# Volume per atom and density across crystals of space group Cmmm

The table lists the volume per atom and density of 20 crystals of space group Cmmm, calculated with PBE in the unnamed code. The mean atomic mass is not a result of the calculations but follows from the formula. Since PBE usually gives slightly larger volumes than measured, the calculated densities tend to be slightly low.

| crystal | volume per atom (Å³) | mean atomic mass (u) | density (g/cm³) |
|---|---|---|---|
| ZrAl3N4 | 9.6 | 29 | 4.95 |
| BN | 11.0 | 12 | 1.87 |
| Zr3C2 | 19.4 | 60 | 5.08 |
| Cl | 43.8 | 35 | 1.34 |
| In3P | 24.4 | 94 | 6.38 |
| GaB8 | 10.8 | 17 | 2.67 |
| Ti2P2Te | 18.7 | 57 | 5.06 |
| Zr3TiC4 | 12.4 | 46 | 6.20 |
| YGaF4 | 19.8 | 39 | 3.28 |
| SrPd2B3 | 12.6 | 55 | 7.31 |
| GaH3 | 9.5 | 18 | 3.19 |
| GeSn3O8 | 11.8 | 46 | 6.51 |
| Na2Cl | 28.6 | 27 | 1.57 |
| Hf2TaN4 | 12.8 | 85 | 11.02 |
| Nb2Te2S | 30.5 | 95 | 5.15 |
| ZnS | 19.3 | 49 | 4.18 |
| B3As2 | 13.7 | 36 | 4.41 |
| HfMo | 18.4 | 137 | 12.39 |
| HfW3Si | 16.5 | 152 | 15.22 |
| GeSn5 | 26.6 | 111 | 6.93 |

- Cl shows the lowest density, 1.34 g/cm³, and HfW3Si the highest, 15.22 g/cm³.
- In most pairs of crystals, the one with the higher mean atomic mass also has the higher density.
- Nb2Te2S and SrPd2B3 go against this tendency: Nb2Te2S has the higher mean atomic mass (95 u against 55 u), yet its density is lower (5.15 g/cm³ against 7.31 g/cm³).
- Why is Nb2Te2S less dense despite its heavier atoms? Each atom of Nb2Te2S occupies 30.5 Å³, while an atom of SrPd2B3 occupies 12.6 Å³, and this larger volume outweighs the higher mass.
- Averaged over the 3 crystals that contain hafnium, the density is 12.88 g/cm³. The remaining crystals average 4.48 g/cm³.